Minimum optical phonon frequency and maximum zone-centre phonon frequency without LO shift across crystals that contain tellurium, as calculated

For 13 crystals that contain tellurium, the minimum optical phonon frequency and maximum zone-centre phonon frequency without LO shift were calculated with MACE-MPA-0 in MACE 0.3.16, and the table gathers the results.

```
crystal,min. optical phonon at Γ (cm⁻¹),"max. phonon at Γ, no LO shift (cm⁻¹)"
Ba4GeTe4Se (R3m),-77,137.43
TlTe (I4/mcm),13,143.17
PdTe2 (CdI2 type),64,153.80
MnFeTe2 (P-3m1),97,158.76
InAuTe2 (R3m),22,167.71
Ge4TeSeS2 (I-4m2),-113,177.88
Mn2TeSe (P3m1),39,199.42
Y2SbTe2S (P-3m1),-27,259.25
LiAuTe4 (P2/c),37,268.32
Zn4Cd2Te3S3 (Cm),31,268.34
Zn6TeS5 (P3m1),31,313.67
Sc2TeO2 (I4/mmm),48,529.21
CrMoTeO9 (Amm2),-432,822.01
```

Of all the crystals listed, CrMoTeO9 has the highest maximum zone-centre phonon frequency without LO shift (822.01 cm⁻¹) and Ba4GeTe4Se the lowest maximum zone-centre phonon frequency without LO shift (137.43 cm⁻¹). As far as this table goes, maximum zone-centre phonon frequency without LO shift and minimum optical phonon frequency appear unrelated. In the table, negative phonon frequencies stand for imaginary ones. An imaginary frequency means the structure is not stable in this form.